## Density of states near the Fermi level and Fermi velocity across crystals with the fluorite structure

I calculated the density of states near the Fermi level and Fermi velocity for 6 crystals with the fluorite structure with TPSS, using Quantum ESPRESSO, and put the results in the table below. The crystal structures were relaxed beforehand with a different method, r2SCAN. Mean atomic mass is just worked out from the formula, so it isn't a computed result like the other columns.

```
crystal  DOS within 0.2 eV of the Fermi level (states/eV per atom)  mean atomic mass (u)  mean Fermi velocity (×10⁵ m/s)
YH2                                                           0.22                  30.3                            6.50
ScH2                                                          0.23                  15.7                            5.75
CaSi2                                                         0.40                  32.1                            5.71
LaH2                                                          0.30                  47.0                            5.32
WSi2                                                          0.74                  80.0                            5.00
TiH2                                                          0.57                  16.6                            1.96
```

The highest density of states near the Fermi level here belongs to WSi2, at 0.74 states/eV per atom. The lowest density of states near the Fermi level belongs to YH2, at 0.22 states/eV per atom. There is a general tendency for the density of states near the Fermi level to be lower where the Fermi velocity is higher, with some exceptions. It doesn't hold for CaSi2 and LaH2. With 5.71 ×10⁵ m/s against 5.32 ×10⁵ m/s, CaSi2 has the higher Fermi velocity of the two, yet its density of states near the Fermi level (0.40 states/eV per atom) is higher than that of LaH2 (0.30 states/eV per atom). For ScH2 0.23 states/eV per atom, YH2 0.22 states/eV per atom, LaH2 0.30 states/eV per atom, where only one element is replaced by the next one down its group, the density of states near the Fermi level changes direction along the way.